This table gives calculated values of the densities for 12 crystals of space group P3m1 that contain oxygen. The calculations used MACE-MPA-0 and were carried out in MACE. The mean atomic mass follows from the formula of each compound and is included for reference, not as a calculated result.

```
crystal,density (g/cm³),mean atomic mass (u)
LiAlO2,2.647,16
TiSi3O8,1.898,22
ZrSi3O8,2.073,25
Mg2ZnO3,3.669,27
Si2GeSnO8,2.477,31
HfSi3O8,2.699,33
BaSrCaMgSi2O8,4.252,34
ZrNbGeO6,5.557,39
NaCu4SO3,5.186,40
LaTiO3,5.745,47
GaCuSeO,5.543,57
LaTiBi2O6,7.861,70
```

Among the crystals in the table, LaTiBi2O6 has the highest density, at 7.861 g/cm³, and TiSi3O8 has the lowest density, at 1.898 g/cm³. Crystals with a higher density generally have a higher mean atomic mass as well, although the relation is not strict.

One deviation concerns LiAlO2 and ZrSi3O8. The density is higher for LiAlO2, at 2.647 g/cm³ against 2.073 g/cm³, but the mean atomic mass of LiAlO2, 16 u, is lower than that of ZrSi3O8, 25 u. ZrSi3O8 has heavier atoms than LiAlO2 and is nevertheless less dense. The explanation lies in the volume per atom, which is 20.3 Å³ for ZrSi3O8 and 10.3 Å³ for LiAlO2, since density is the ratio of mean atomic mass to volume per atom.